# Crystals of space group C2, computed effective hole mass and density

Calculated values of effective hole mass and density for 14 crystals of space group C2 follow. Method: PBEsol. Program: VASP.

```
crystal	hole mass (mₑ)	density (g/cm³)
Mg2GeSnAs2P2	0.2	3.80
Al4GaSb2AsP2	0.2	3.84
Al2Cu2SeS3	0.5	3.93
Li2Ga2Se3S	0.5	3.96
ZrHfTeSeS2	1.3	4.71
Zr2HfTiS4O4	0.3	4.74
ZnSiSbAs	0.2	4.99
Y2ScAl2GaN6	0.4	5.33
PtSn3Se2S6	0.9	5.37
AlGaCu2Te2Se2	0.2	5.49
BaCa3Pd2O6	1.9	5.56
ZnIn2Te2Se2	0.2	5.64
Ga3In5Se8	0.3	5.78
TiHg4GeSe8	0.9	7.00
```

Range of the density: from 3.80 g/cm³ for Mg2GeSnAs2P2 to 7.00 g/cm³ for TiHg4GeSe8. The density and the effective hole mass show no consistent connection here.

Mean density: 4.21 g/cm³ for the 3 crystals that contain arsenic, 5.23 g/cm³ for the rest. For BaCa3Pd2O6 and ZnIn2Te2Se2 the density agrees closely (5.56 g/cm³, 5.64 g/cm³), while the effective hole mass differs clearly (1.9 mₑ, 0.2 mₑ).